## Films with (010) faces that contain selenium, band gap, ionisation energy and electron affinity

Table of band gap, ionisation energy and electron affinity, calculated with LDA in VASP, covering 11 films with (010) faces that contain selenium. These calculations use geometries relaxed earlier with PBEsol.

```
crystal          crystal structure                    film  band gap (eV)  ionisation energy (eV)  electron affinity (eV)
Sb4Te3Se3(010)                C2/m                   4.2 Å            1.3                    5.26                   3.959
Ge3TeSeS(010)                   Cm                   4.0 Å            0.9                    5.09                   4.183
AgAuSe2(010)                     –  8 Å, Ag at the surface            0.2                    4.79                   4.614
Ge2SnTe2Se(010)                 Cm                   8.3 Å            0.3                    4.72                   4.446
Ge5Te2Se2S(010)                 Cm                   8.0 Å            0.5                    4.93                   4.457
Pb3SeS2(010)                  Immm                   9.0 Å            0.7                    4.65                   3.927
Cd5Te4Se(010)                  R3m                   4.5 Å            1.9                    5.61                   3.747
Ge2SnSe3(010)                   Cm                   8.0 Å            0.7                    4.98                   4.257
AlAgSeS(010)                    Cc                  12.2 Å            1.6                    6.00                   4.363
Ga2HgSe2(010)                 C2/m                   9.3 Å            0.7                    5.21                   4.467
BiSbTe2Se(010)                  Cm                   8.5 Å            0.4                    4.90                   4.515
```

AgAuSe2(010) has the largest electron affinity, at 4.614 eV. Cd5Te4Se(010) has the smallest, at 3.747 eV. Where the electron affinity is larger, the band gap tends to be smaller. The trend fails for AlAgSeS(010) and Pb3SeS2(010). Although the electron affinity of AlAgSeS(010) is larger (4.363 eV, against 3.927 eV), its band gap is larger, at 1.6 eV against 0.7 eV.